We calculated the band gap and effective electron mass of 9 crystals that contain tin with r2SCAN+D3(BJ), using VASP. The results are collected in the table. All structures come from a preceding relaxation carried out with PBEsol. Unlike the other columns, the mean atomic mass is taken from the formula, not from the calculations.

| crystal | structure | band gap (eV) | electron mass (mₑ) | mean atomic mass (u) |
|---|---|---|---|---|
| Li4SnO4 | Cmcm | 3.325 | 0.527 | 23.39 |
| SiGeSnCO8 | Imm2 | 2.671 | 0.386 | 29.95 |
| Si2GeSnO8 | Immm | 3.228 | 0.326 | 31.29 |
| SiGe2SnO8 | Imm2 | 2.498 | 0.276 | 35.00 |
| Sn2CO6 | C222 | 2.255 | 0.419 | 38.38 |
| SrCaSn2O6 | Fm-3m | 2.421 | 0.237 | 46.11 |
| SrCaSn2O6 | Amm2 | 2.276 | 0.240 | 46.11 |
| Sn3PbO8 | Cmmm | 0.721 | 0.165 | 57.61 |
| Sn5PbC6 | P3m1 | 0.571 | 0.062 | 72.73 |

On the whole, a higher mean atomic mass goes together with a smaller band gap in this table. The tendency does not hold for SrCaSn2O6 (Fm-3m) and Sn2CO6. With 46.11 u against 38.38 u, SrCaSn2O6 (Fm-3m) has the higher mean atomic mass, but with 2.421 eV against 2.255 eV, its band gap is larger. If we separate the 3 crystals that contain germanium from the rest, their mean band gap is 2.799 eV, against 1.928 eV for the rest.